Here we look at 6 point defects in crystals that contain iridium. The table shows their defect formation energy, outward shift of the neighbours and maximum shift of a host atom. We calculated these values with LDA, using VASP 6.6.1.

\begin{tabular}{lrrrrr}
\hline
crystal & crystal structure & defect & defect formation energy (eV) & mean outward shift of neighbours (Å) & max. shift of a host atom (Å) \\
\hline
Hf2AgIrSn2 & R3m & Ir-on-Hf antisite (10-fold site), cell of 24 atoms & 4.273 & -0.01 & 0.1 \\
CoIrRu & P3m1 & Ir vacancy, cell of 26 atoms & 2.490 & -0.02 & 0.1 \\
Al3Rh2Ir & Cmmm & Rh-on-Al antisite (next to 2 Ir and 6 Rh), cell of 24 atoms & 2.906 & 0.06 & 0.1 \\
AlIr & R-3m & Al vacancy, cell of 31 atoms & 2.230 & -0.03 & 0.1 \\
Ti4NbIr2Re & R-3m & Re vacancy, cell of 31 atoms & 1.956 & -0.04 & 0.1 \\
PtIr & R-3m & Pt vacancy, cell of 31 atoms & 1.147 & -0.06 & 0.1 \\
\hline
\end{tabular}

A pattern appears when we sort by outward shift of the neighbours. As the outward shift of the neighbours becomes larger, the defect formation energy mostly becomes higher. Some crystals may break the pattern. Be careful with this trend. For the Rh-on-Al antisite in Al3Rh2Ir, the outward shift of the neighbours is 0.06 Å and the defect formation energy is 2.906 eV. For the Ir-on-Hf antisite in Hf2AgIrSn2, the outward shift of the neighbours is -0.01 Å and the defect formation energy is 4.273 eV. Here the larger outward shift of the neighbours comes with a defect formation energy that is lower. We treat only neutral defects. The defect energies are given for exchange of atoms with the pure elements.